For 11 films with (110) faces, the ionisation energy, electron affinity and band gap were obtained from PBEsol calculations in ABINIT and are collected in the following table. The atomic positions and cell parameters had been optimized with PBE before these calculations were performed.

```
crystal         crystal structure                     film  ionisation energy (eV)  electron affinity (eV)  band gap (eV)
HgTe(110)                       –   7 Å, Te at the surface                     5.0                   4.316            0.7
Rb2KCl3(110)                    –   8 Å, Rb at the surface                     5.3                   1.181            4.1
GaP(110)              zinc blende                    7.8 Å                     5.4                   4.178            1.2
Hg3TeSe2(110)                   –   7 Å, Se at the surface                     5.4                   4.953            0.5
KCl(110)                        –    8 Å, K at the surface                     5.5                   1.407            4.1
BP(110)               zinc blende                   11.3 Å                     5.6                   5.402            0.2
Hg3TeS2(110)                    –    7 Å, S at the surface                     5.6                   5.315            0.3
AlP(110)              zinc blende                   17.5 Å                     5.7                   4.627            1.1
Si7Te2S12(110)                  –  14 Å, Te at the surface                     5.8                   4.174            1.6
KNa2Cl3(110)                    –   8 Å, Na at the surface                     6.0                   2.633            3.4
SiS2(110)                       –   14 Å, S at the surface                     6.8                   4.341            2.4
```

On the whole, crystals with a larger electron affinity are found to have a smaller band gap. This tendency does not hold for SiS2(110) and GaP(110). Although SiS2(110) has the larger electron affinity of the two (4.341 eV against 4.178 eV), its band gap, 2.4 eV, is larger than that of GaP(110), 1.2 eV. Nearly the same electron affinity is calculated for HgTe(110) (4.316 eV) and SiS2(110) (4.341 eV), while the values of the band gap, 0.7 eV and 2.4 eV, are clearly different.